## Table of density of states near the Fermi level and surface energy for films with (110) faces

The table below lists the density of states near the Fermi level and surface energy of 7 films with (110) faces. All values were calculated with LDA in FLEUR MaX-R8.1.

\begin{tabular}{lrrrr}
\hline
crystal & crystal structure & film & DOS within 0.2 eV of the Fermi level (states/eV per atom) & surface energy (J/m²) \\
\hline
CeTe(110) & CsCl type & 10.6 Å & 4.2 & 0.8 \\
Ru(110) & fcc & 13.2 Å & 1.1 & 3.5 \\
RuSi(110) & CsCl type & 6.1 Å & 0.5 & 2.1 \\
MnCrGe2(110) & Heusler & 6.2 Å & 0.9 & 1.3 \\
ScSb(110) & rock salt & 10.2 Å & 0.4 & 1.3 \\
ZrHfC2(110) & P4/mmm & 11.5 Å & 0.2 & 2.0 \\
TaMo4(110) & I4/m & 5.0 Å & 1.0 & 3.6 \\
\hline
\end{tabular}

The surface energy does not follow the density of states near the Fermi level in any obvious way here. At the two ends of the range in density of states near the Fermi level are CeTe(110), with 4.2 states/eV per atom, and ZrHfC2(110), with 0.2 states/eV per atom.